Ran 9 point defects in crystals that contain tellurium in Quantum ESPRESSO with PBEsol. The table lists the resulting defect formation energy and maximum gap near the Fermi level.

| crystal | crystal structure | defect | defect formation energy (eV) | max. gap near the Fermi level (eV) |
|---|---|---|---|---|
| ZnTe | wurtzite | Te vacancy, cell of 35 atoms | 2.33 | 1.434 |
| MgZn3Te4 | I-42m | Zn vacancy (site 2 of 2), cell of 31 atoms | 2.41 | 1.427 |
| MgCdTe2 | P3m1 | Cd-on-Mg antisite, cell of 36 atoms | 0.92 | 1.232 |
| ZnCdTe2 | P3m1 | Te vacancy (next to 1 Cd and 3 Zn), cell of 35 atoms | 2.69 | 1.069 |
| MgZnTe2 | P3m1 | Te-on-Zn antisite, cell of 36 atoms | 2.30 | 0.745 |
| Pb2TeSe | C2/m | Pb vacancy (next to 2 Se and 4 Te), cell of 23 atoms | 1.90 | 0.468 |
| Zn3TeSeS | P3m1 | Te-on-Se antisite, cell of 24 atoms | 0.69 | 0.432 |
| BiSbTe3 | – | Te-on-Bi antisite, sheet, cell of 20 atoms | 1.16 | 0.273 |
| Ge3TeSeS | Cm | Se-on-Te antisite, cell of 24 atoms | -0.30 | 0.264 |

Most crystals here follow one pattern. The higher the defect formation energy, the larger the maximum gap near the Fermi level. A few break it. Compare the Te vacancy in ZnCdTe2 and the Te vacancy in ZnTe. The Te vacancy in ZnCdTe2 has the higher defect formation energy, 2.69 eV against 2.33 eV. But its maximum gap near the Fermi level is smaller, 1.069 eV against 1.434 eV.

The defects are neutral. Their energies are for atoms exchanged with the pure elements.